Computed band gaps for crystals that contain fluorine

For 10 crystals that contain fluorine, the band gaps were calculated with HSE06@PBE using GPAW 26.7.0. The results are tabulated below. The crystal structures had been relaxed with PBEsol before these calculations. The mean atomic mass column followed directly from each formula and was not calculated.

| crystal | structure | band gap (eV) | mean atomic mass (u) |
|---|---|---|---|
| Ba4ICl3F4 | I4mm | 5.8 | 72 |
| NaTlF2 | R-3m | 3.3 | 66 |
| Y3GeF5 | P-62m | 0.7 | 48 |
| Sr3CdF8 | C2/m | 7.1 | 44 |
| BaAlAsO3F2 | P-62c | 3.5 | 41 |
| CaCdF4 | R-3m | 6.5 | 38 |
| BaCa2F6 | P-3m1 | 8.9 | 37 |
| AgHF2 | R-3m | 3.5 | 37 |
| KSbF6 | Fm-3m | 7.8 | 34 |
| KAlF4 | P4/mbm | 9.5 | 24 |

Where the mean atomic mass was higher, the band gap was usually smaller. An exception appeared between Sr3CdF8 and AgHF2. The mean atomic mass was 44 u for Sr3CdF8 and 37 u for AgHF2, but the band gap was 7.1 eV and 3.5 eV, so the band gap of Sr3CdF8 was larger. Of all entries, KAlF4 gave the largest band gap (9.5 eV) and Y3GeF5 the smallest (0.7 eV).